Here we summarize PBE calculations in VASP 6.6.1 of the lattice parameter a and density of states near the Fermi level for 10 crystals of space group P4mm that contain nitrogen.

| crystal | a (Å) | DOS within 0.2 eV of the Fermi level (states/eV per atom) |
|---|---|---|
| Mg2Ni3Pd3N2 | 4.022 | 0.6 |
| Hf3TiC2N2 | 3.214 | 0.2 |
| HfRu2MoN2 | 3.032 | 0.8 |
| Hf2WMoN4 | 3.099 | 0.5 |
| Zr2HgN2 | 4.272 | 0.4 |
| Hf3TiCN3 | 3.192 | 0.3 |
| Zr2HfTiN4 | 3.193 | 0.4 |
| Cd2Ni3Pd3N2 | 4.055 | 0.6 |
| Ta2CrWN2 | 3.056 | 0.3 |
| Hf2CrWN2 | 3.157 | 0.5 |

In this table there is no clear relation between the lattice parameter a and the density of states near the Fermi level. The lattice parameter a of HfRu2MoN2 (3.032 Å) is close to that of Ta2CrWN2 (3.056 Å), yet their density of states near the Fermi level differs clearly, at 0.8 states/eV per atom and 0.3 states/eV per atom. The mean lattice parameter a is 3.148 Å for the 6 crystals that contain hafnium and 3.851 Å for all others.